### Computed density and volume per atom for crystals of space group P-3m1 that contain carbon

We calculated the density and volume per atom of 9 crystals of space group P-3m1 that contain carbon with CHGNet 0.3.0, using the chgnet package, and collect the results here. Unlike the other columns, the mean atomic mass is taken from the formula rather than calculated.

| crystal | mean atomic mass (u) | density (g/cm³) | volume per atom (Å³) |
|---|---|---|---|
| Cs2PtC2 | 96.98 | 5.176 | 31.11 |
| Rb2PtC2 | 78.01 | 4.888 | 26.50 |
| TiTa2C3 | 74.30 | 11.277 | 10.94 |
| Nb2WC3 | 67.61 | 10.104 | 11.11 |
| K2PtC2 | 59.46 | 4.087 | 24.16 |
| ZrTi2C3 | 37.17 | 5.538 | 11.14 |
| Ti8Al4CN3 | 34.06 | 4.203 | 13.45 |
| V2CN | 31.98 | 6.051 | 8.78 |
| Ti3CN2 | 30.60 | 5.189 | 9.79 |

If you sort the crystals by volume per atom, the mean atomic mass mostly increases along with it, though a few crystals break the pattern. The trend does not hold for Ti8Al4CN3 and TiTa2C3. With 13.45 Å³ against 10.94 Å³, Ti8Al4CN3 has the larger volume per atom, and still its mean atomic mass, at 34.06 u, is lower than that of TiTa2C3, at 74.30 u. For Nb2WC3 and ZrTi2C3, the volume per atom hardly differs (11.11 Å³ against 11.14 Å³), whereas the mean atomic mass does (67.61 u against 37.17 u).